Computed formation energy and net spin moment per atom: crystals of space group P2

The table lists formation energy and net spin moment per atom for 14 crystals of space group P2, calculated with PBE in VASP.

| crystal | formation energy (eV/atom) | net moment per atom (μB) |
|---|---|---|
| Co4NiCu3 | 0.111 | 0.894 |
| NiPt | -0.064 | 0.503 |
| VCrSi4 | -0.408 | 0.001 |
| TiCrSi4 | -0.416 | 0.000 |
| TaVSi4 | -0.459 | 0.000 |
| VMoSi4 | -0.476 | 0.000 |
| NbVSi4 | -0.492 | 0.000 |
| Li2MnFeO4 | -1.714 | 0.000 |
| HfTiMo2O8 | -2.465 | 0.324 |
| HfV2MoO8 | -2.467 | 0.329 |
| HfV2WO8 | -2.504 | 0.331 |
| HfTa2NiO8 | -2.665 | 0.167 |
| TiVO4 | -2.683 | 0.167 |
| ZrHf2MoO8 | -3.026 | 0.167 |

In this set, the formation energy does not follow the net spin moment per atom in any clear way.